I ran 16 crystals that contain scandium through CP2K 2026.2 at the PBEsol level. The table gives their band gap and effective hole mass. I didn't relax the structures with the method used here. They had been relaxed with r2SCAN beforehand. The mean atomic mass isn't a calculated result. It follows from the formula.

```
crystal              mean atomic mass (u)  band gap (eV)  hole mass (mₑ)
KScTi2O6 (Amm2)                     27.58          2.342           1.595
Y3Sc3Ta2O14 (C2)                    44.89          3.517           1.715
Sr2ScTaO6 (P4/mmm)                  49.71          1.357           1.470
MgSc2O4 (I4/mmm)                    25.46          2.426           1.046
KScZr2O6 (Amm2)                     36.25          3.348           1.770
Sc4InN5 (Immm)                      36.47          0.523           0.457
LaScAl2O6 (P-3m1)                   33.38          3.344           1.517
Y2Sc3Al2InN8 (Pmm2)                 37.09          0.575           0.421
Sc3In2N5 (R3m)                      43.45          0.997           0.438
KScHf2O6 (Amm2)                     53.70          3.365           1.706
ScAlO3 (R3m)                        23.99          3.943           0.869
LaScSe3 (Pnma)                      84.16          1.302           0.347
LuScAl2Se6 (P2_1/c)                 74.77          0.459           0.317
ScInB2S6 (R-3)                      37.38          1.162           0.610
NaScSn2O6 (P4/mmm)                  40.14          1.513           1.842
MgSc2GeO6 (P2_1/c)                  28.28          4.400           1.220
```

There is a rough trend. A larger effective hole mass mostly comes with a larger band gap. The trend breaks for NaScSn2O6 and ScAlO3. Their effective hole masses are 1.842 mₑ and 0.869 mₑ, their band gaps 1.513 eV and 3.943 eV. So NaScSn2O6 has the larger effective hole mass but a smaller band gap. For band gap, MgSc2GeO6 is at the top with 4.400 eV. LuScAl2Se6 is at the bottom with 0.459 eV. Look at KScTi2O6 2.342 eV, KScZr2O6 3.348 eV, KScHf2O6 3.365 eV. One element goes down its group, and the band gap goes up every time. I split the table. The 10 crystals that contain oxygen average 2.956 eV in band gap. The remaining ones average 0.836 eV.